### Volume per atom and formation energy across crystals that contain tin

This table covers 18 crystals that contain tin. It shows volume per atom and formation energy. These were computed with PBE, using CP2K 2026.2. The mean atomic mass does not depend on the method. It follows from the formula.

| crystal | structure | mean atomic mass (u) | volume per atom (Å³) | formation energy (eV/atom) |
|---|---|---|---|---|
| Ge4Sn | R3m | 81.85 | 26.49 | 0.05 |
| Au5Sn | R32 | 183.93 | 18.97 | -0.01 |
| SiGeSnPbO8 | P2 | 46.22 | 11.07 | -1.43 |
| TaSnS8 | P422 | 55.61 | 22.46 | -0.27 |
| GeSn6C5 | Cm | 70.41 | 18.58 | 0.85 |
| ZnSnPb4Te6 | P-3m1 | 148.21 | 33.25 | -0.40 |
| LaPd2Sn | P4/mmm | 117.61 | 22.28 | -0.62 |
| SnSb | zinc blende | 120.23 | 41.94 | 0.17 |
| SnSb2Te2S2 | I-4m2 | 97.36 | 29.45 | -0.05 |
| Ge5Sn2C | P3m1 | 76.57 | 24.13 | 0.50 |
| HfSnNO | R3m | 81.80 | 16.33 | -1.60 |
| Si11Sn | Cm | 35.64 | 21.54 | 0.06 |
| Si3Ge2SnC2 | P3m1 | 46.53 | 16.25 | 0.19 |
| Sn4SeS7 | R3m | 64.85 | 25.31 | -0.32 |
| SiGe4SnN8 | Pm | 39.24 | 13.18 | -0.04 |
| SnPbTeS | Pmmn | 121.39 | 30.30 | -0.40 |
| Si3Ge3SnC | Cm | 54.11 | 20.34 | 0.19 |
| BaSr2Sn3O9 | P4/mmm | 54.18 | 14.47 | -2.04 |

There is a tendency here. A higher mean atomic mass mostly means a larger volume per atom. The tendency does not hold for Au5Sn and Ge4Sn. The mean atomic mass is 183.93 u for Au5Sn and 81.85 u for Ge4Sn. The volume per atom is 18.97 Å³ for Au5Sn and 26.49 Å³ for Ge4Sn, so smaller for Au5Sn. The largest volume per atom in the table belongs to SnSb. The smallest belongs to SiGeSnPbO8.